Crystals that contain vanadium: net spin moment per atom and formation energy

Calculations with PBEsol in the unnamed code were carried out for 13 crystals that contain vanadium. The table lists the resulting net spin moment per atom and formation energy. The mean atomic mass listed was obtained from the formula of each crystal.

| crystal | structure | net moment per atom (μB) | mean atomic mass (u) | formation energy (eV/atom) |
|---|---|---|---|---|
| HfTi2VO8 | P2 | 0.1 | 37.76 | -3.009 |
| Ti3VO8 | Cmmm | 0.1 | 26.88 | -2.919 |
| Cs3VCr2F12 | Amm2 | 0.4 | 43.42 | -2.798 |
| TiV3O8 | P2/m | 0.2 | 27.39 | -2.589 |
| V2O3 | R-3c | 0.4 | 29.98 | -2.368 |
| BiVO4 | P4/mmm | 0.1 | 53.99 | -1.474 |
| VSnN2F2 | Pm | 0.2 | 39.28 | -1.205 |
| VCuBr2F | P2/m | 0.0 | 58.66 | -0.931 |
| MgVSe2 | C2/m | 0.0 | 58.30 | -0.809 |
| CaVAsBr | Pmm2 | 0.8 | 61.46 | -0.602 |
| VCo2SiGe | Cmcm | 0.1 | 53.90 | -0.211 |
| VAsH | Cmmm | 0.0 | 42.29 | -0.133 |
| VAu4 | C2/m | 0.0 | 167.76 | -0.019 |

Of all entries, VAu4 had the highest formation energy (-0.019 eV/atom) and HfTi2VO8 the lowest (-3.009 eV/atom). In most cases, the crystals with the higher mean atomic mass also showed the higher formation energy. VCuBr2F and VAsH went against this trend. VCuBr2F had the higher mean atomic mass of the two (58.66 u against 42.29 u), yet its formation energy was lower: -0.931 eV/atom against -0.133 eV/atom. The tendency also failed for HfTi2VO8 compared with TiV3O8. The mean atomic mass was higher for HfTi2VO8, at 37.76 u against 27.39 u for TiV3O8, and yet the formation energy of HfTi2VO8, at -3.009 eV/atom, was lower than the -2.589 eV/atom of TiV3O8. Averaged over the 3 crystals that contain titanium, the formation energy was -2.839 eV/atom. For the rest it was -1.055 eV/atom. BiVO4 and VCo2SiGe had nearly the same mean atomic mass (53.99 u and 53.90 u) but clearly different formation energy: -1.474 eV/atom against -0.211 eV/atom.

The results said nothing about whether all of these crystals could be made. Several were purely hypothetical.